This table lists the work function and surface energy of 18 films with (111) faces, calculated with PBEsol in Quantum ESPRESSO 7.5.

| crystal | crystal structure | film | work function (eV) | surface energy (J/m²) |
|---|---|---|---|---|
| Cu3Pt(111) | Cu3Au type | 4.2 Å | 5.16 | 1.784 |
| IrSi2(111) | fluorite | 6.6 Å | 5.04 | 1.143 |
| Al3Co(111) | Cu3Au type | 8.7 Å | 4.35 | 1.004 |
| Ni3Si(111) | Cu3Au type | 6.0 Å | 5.04 | 2.214 |
| Ta(111) | bcc | 7.6 Å | 3.84 | 3.045 |
| CuAu3(111) | Cu3Au type | 4.6 Å | 5.25 | 1.059 |
| In(111) | bcc | 8.6 Å | 3.95 | 0.464 |
| Ge(111) | Pm-3m | 6.2 Å | 4.72 | 1.040 |
| TiPd3(111) | Cu3Au type | 8.9 Å | 5.11 | 1.910 |
| Mo(111) | bcc | 9.9 Å | 4.11 | 3.341 |
| Au(111) | bcc | 5.6 Å | 5.41 | 1.027 |
| Rb2WCl6(111) | Fm-3m | 11.4 Å | 3.98 | 0.082 |
| ZnAu3(111) | Cu3Au type | 7.0 Å | 5.04 | 0.956 |
| Ti2Ni(111) | antifluorite | 16.7 Å | 3.01 | 1.573 |
| LaIn3(111) | Cu3Au type | 8.1 Å | 3.58 | 0.879 |
| NiAs2(111) | fluorite | 6.7 Å | 4.62 | 0.698 |
| Fe(111) | bcc | 4.0 Å | 4.03 | 3.091 |
| Ir(111) | fcc | 6.6 Å | 5.50 | 2.740 |

Within the present data, the surface energy gives little indication of the work function. Mo(111) shows the highest surface energy in the set, 3.341 J/m², while Rb2WCl6(111) shows the lowest, 0.082 J/m².